Here are 10 crystals of space group Pm with their minimum direct gaps. The values were calculated with PBEsol0, using VASP. For the crystal structures, a relaxation with another method, PBE, was done first. Only the mean atomic mass is not a calculated value here. It is taken from the formula of each crystal.

```
crystal	mean atomic mass (u)	minimum direct gap (eV)
Al7BN8	19.48	5.90
ScAl7N8	21.62	5.85
Al7GaN8	23.17	5.70
Al2BAsN4	24.47	4.08
Al7InN8	25.98	4.46
Si2GeN4	26.40	5.82
GeSn2N4	52.30	2.24
TaSbO5	54.67	4.00
AlGa2BAs4	59.62	2.00
Hf2GeN4	69.38	3.12
```

The minimum direct gap is largest for Al7BN8 (5.90 eV) and smallest for AlGa2BAs4 (2.00 eV). There is a tendency for a higher mean atomic mass to go with a smaller minimum direct gap. It is a tendency, not a strict rule. An example that does not fit is Si2GeN4, whose mean atomic mass of 26.40 u is higher than the 24.47 u of Al2BAsN4, while its minimum direct gap, at 5.82 eV, is larger than the 4.08 eV of Al2BAsN4.